## Computed volume per atom, band gap and density of selected crystals that contain indium

The table lists the volume per atom, band gap and density of 10 crystals that contain indium, calculated with r2SCAN in VASP 6.6.1.

| crystal | structure | volume per atom (Å³) | band gap (eV) | density (g/cm³) |
|---|---|---|---|---|
| InCo2Sb | P2_1 | 15.377 | 0.00 | 9.57 |
| MgGaIn2 | I-4m2 | 22.275 | 0.00 | 6.03 |
| InPbBiTe4 | I-4m2 | 35.537 | 0.00 | 6.95 |
| ZnInBiTe | R3m | 33.715 | 0.00 | 6.36 |
| In2SbAs | R3m | 31.850 | 0.00 | 5.56 |
| In5As4P | R3m | 27.934 | 0.22 | 5.38 |
| AlIn3N4 | Pm | 14.182 | 0.74 | 6.26 |
| AlGaInAs3 | Imm2 | 24.589 | 0.96 | 4.91 |
| Y2Sc2AlInN6 | Cm | 12.281 | 1.24 | 5.56 |
| Na3InF6 | P2_1/c | 13.197 | 6.18 | 3.75 |

As a tendency, the band gap decreases as the volume per atom increases, so crystals with a larger volume per atom mostly show a smaller band gap. In5As4P and InCo2Sb break the pattern. The volume per atom is 27.934 Å³ for In5As4P and 15.377 Å³ for InCo2Sb, yet the band gap of In5As4P, 0.22 eV, is larger than the 0.00 eV of InCo2Sb.